Films that contain boron: mean nearest-neighbour distance and surface energy

Below are SevenNet-0 results for 18 films that contain boron. The calculations were run in SevenNet and give the mean nearest-neighbour distance and surface energy of each crystal.

```
crystal           crystal structure    film  mean nearest-neighbour distance (Å)  surface energy (J/m²)
GaBN2(11-20)                   P3m1   7.2 Å                                 1.62                   0.44
B4AsPN2(11-20)                 P3m1   4.4 Å                                 1.66                  −0.06
GdB12(001)                    Fm-3m  11.2 Å                                 1.75                   2.52
MnB2(11-20)                  P6/mmm   4.5 Å                                 1.87                   2.10
CoB(001)                       Pnma   7.8 Å                                 1.93                   2.60
MoB2(11-20)                  P6/mmm   7.5 Å                                 1.95                   1.21
FeCoB2(010)                    Amm2   8.6 Å                                 1.95                   2.34
Fe2MoB4(001)                   Immm   6.3 Å                                 1.95                   2.56
VFeB2(010)                     Amm2   7.5 Å                                 1.95                   2.95
MgB2(11-20)                  P6/mmm  10.6 Å                                 1.96                   2.23
B2SbP(11-20)                   P3m1   6.9 Å                                 2.01                   0.64
CoNiB(110)                     Fmmm   7.1 Å                                 2.04                   2.15
WB(110)                    I4_1/amd   4.4 Å                                 2.04                   2.44
CoWB(001)                      Pnma   6.6 Å                                 2.15                   3.87
Ga2BSb2As(100)                 Imm2   4.0 Å                                 2.23                   0.27
ReWB(110)                      Fmmm   6.1 Å                                 2.28                   2.71
Ta2BP(11-20)                   R-3m   5.0 Å                                 2.31                   2.56
Al2InBSb4(11-20)                R3m   6.3 Å                                 2.48                   0.19
```

The data give no sign of a systematic connection between surface energy and mean nearest-neighbour distance. The mean nearest-neighbour distance of Al2InBSb4(11-20) is the largest in this set, at 2.48 Å. At the other end, GaBN2(11-20) has a mean nearest-neighbour distance of 1.62 Å. GdB12(001) and Ta2BP(11-20) have nearly the same surface energy, at 2.52 J/m² and 2.56 J/m². Their mean nearest-neighbour distances differ clearly, at 1.75 Å and 2.31 Å.